## Crystals with the antifluorite structure: lattice parameter a and formation energy

The table lists the lattice parameter a and formation energy of 10 crystals with the antifluorite structure, calculated with r2SCAN in VASP.

\begin{tabular}{lrr}
\hline
crystal & a (Å) & formation energy (eV/atom) \\
\hline
In2Ge & 6.83 & 0.12 \\
Ag2S & 6.19 & -0.07 \\
Al2Mo & 6.09 & 0.44 \\
Na2O & 5.49 & -1.41 \\
Ga2Pd & 5.92 & -0.44 \\
Cu2Ge & 5.62 & 0.15 \\
Cu2Se & 5.78 & -0.04 \\
Ca2Ge & 7.18 & -0.71 \\
Ir2N & 5.35 & 1.50 \\
Ir2Sb & 6.03 & 0.08 \\
\hline
\end{tabular}

We find no clear link between the lattice parameter a and the formation energy in this set. The highest formation energy in the table belongs to Ir2N, at 1.50 eV/atom, and the lowest formation energy to Na2O, at −1.41 eV/atom.